### Crystals of space group P-4m2, calculated mean nearest-neighbour distance, minimum direct gap and density

The following mean nearest-neighbour distance, minimum direct gap and density values were obtained from SIESTA 5.4.2 calculations with optB88-vdW. The set comprised 18 crystals of space group P-4m2. The mean atomic mass listed was obtained from the formula of each crystal.

```
crystal	mean nearest-neighbour distance (Å)	minimum direct gap (eV)	mean atomic mass (u)	density (g/cm³)
HfSnO4	2.071	1.559	60.2	8.5
YNbO4	2.107	1.955	41.0	5.8
MgCdTe2	2.828	1.397	98.0	4.6
MgZnO2	1.993	2.056	30.4	4.1
ZnCdSe2	2.560	0.701	83.9	5.2
GaInP2	2.463	0.636	61.6	4.3
Ga2AsP	2.445	0.616	61.3	4.5
Mg4Te3S	2.699	2.334	64.0	3.4
Si3Sn	2.476	0.559	50.7	3.4
NbGaO4	1.951	2.189	37.8	5.9
ZrHf3O8	2.078	4.217	62.9	9.2
ZrHfO4	2.083	4.199	55.6	8.1
MgHgI4	2.822	1.827	122.1	5.0
NbInO4	2.046	2.147	45.3	6.5
GaAlP2	2.394	1.742	39.7	3.1
NbAlO4	1.921	2.092	30.6	5.0
B2PN	1.753	0.744	16.7	3.1
HfTiO4	1.992	2.374	48.4	7.6
```

The mean nearest-neighbour distance ranged from 1.753 Å for B2PN to 2.828 Å for MgCdTe2. In most cases, the crystals with the larger mean nearest-neighbour distance also showed the higher mean atomic mass. Against the tendency, Si3Sn shows a larger mean nearest-neighbour distance than ZrHf3O8 (2.476 Å vs. 2.078 Å), while its mean atomic mass is lower (50.7 u vs. 62.9 u). Down the series NbAlO4 1.921 Å, NbGaO4 1.951 Å, NbInO4 2.046 Å, only one element changed, and the mean nearest-neighbour distance went up with each step.